# Calculated transverse speed of sound, longitudinal speed of sound and formation energy for crystals that contain hafnium

The following table gives calculated transverse speed of sound, longitudinal speed of sound and formation energy for 14 crystals that contain hafnium. The calculations used PET-MAD-S 1.6+D3(BJ) and were carried out with UPET 0.3.1.

```
crystal	transverse speed of sound (km/s)	longitudinal speed of sound (km/s)	formation energy (eV/atom)
HfTi2Si3C6 (Cm)	4.151	7.799	-0.2033
SrLi2HfGe2 (P-62m)	2.773	4.463	-0.5718
LiHfAlPd (F-43m)	2.728	4.941	-0.5998
HfSi2Ge3N8 (C2)	3.915	7.071	-0.7670
Hf3Ge3N8 (C2)	2.180	4.979	-0.9574
HfSi4GeN8 (F-43m)	4.850	8.598	-1.0458
HfPtGe (half-Heusler)	2.063	4.261	-1.0568
Hf3SiGe2N8 (Pm)	2.188	5.359	-1.0734
HfPtSi (half-Heusler)	2.399	4.728	-1.0810
Zr3HfSn4S16 (P2/m)	2.524	4.346	-1.2115
ZrHf3Sn4S16 (P2/m)	2.417	4.142	-1.2136
Hf3Si3N8 (R-3m)	3.260	6.607	-1.2949
Hf3Si3N8 (P-6)	2.685	5.609	-1.3904
ZrHfSi2S2 (Imma)	3.704	6.216	-1.4120
```

The formation energy ranges from -1.4120 eV/atom for ZrHfSi2S2 to -0.2033 eV/atom for HfTi2Si3C6. The values of the transverse speed of sound and of the formation energy appear unrelated across these crystals. For the 3 crystals that contain sulfur, the formation energy averages -1.2790 eV/atom. The other crystals average -0.9129 eV/atom.